Density and volume per atom for a set of crystals of two elements

I calculated the density and volume per atom of 12 crystals of two elements with PBEsol+rVV10, using Quantum ESPRESSO 7.5, and collected the results in the table below. The mean atomic mass follows from the chemical formula alone, so it is not a computed result.

\begin{tabular}{lrrr}
\hline
crystal & mean atomic mass (u) & density (g/cm³) & volume per atom (Å³) \\
\hline
MgS (rock salt) & 28.2 & 2.8 & 17.00 \\
MnPt3 (Cu3Au type) & 160.0 & 18.8 & 14.11 \\
NiPt (P4/mmm) & 126.9 & 16.8 & 12.51 \\
AgAu (WC type) & 152.4 & 15.6 & 16.20 \\
MoGe2 (I4/mmm) & 80.4 & 9.2 & 14.53 \\
TaRu (P4/mmm) & 141.0 & 15.4 & 15.22 \\
SnTe (rock salt) & 123.2 & 6.9 & 29.68 \\
TiMo (Cmmm) & 71.9 & 7.9 & 15.10 \\
PdPt (R-3m) & 150.8 & 17.4 & 14.35 \\
TiNi (CsCl type) & 53.3 & 6.9 & 12.80 \\
MgS (zinc blende) & 28.2 & 2.1 & 22.07 \\
TiAs (NiAs type) & 61.4 & 6.1 & 16.77 \\
\hline
\end{tabular}

Crystals with a higher density mostly have a smaller volume per atom. AgAu has a higher density than TiNi (15.6 g/cm³ against 6.9 g/cm³), yet its volume per atom is larger (16.20 Å³ against 12.80 Å³). Its atoms being heavier on average (152.4 u against 53.3 u for TiNi) is what makes AgAu the denser crystal, even with its larger volume per atom. Density is simply the mean atomic mass divided by the volume per atom. I find the largest volume per atom for SnTe (29.68 Å³) and the smallest volume per atom for NiPt (12.51 Å³).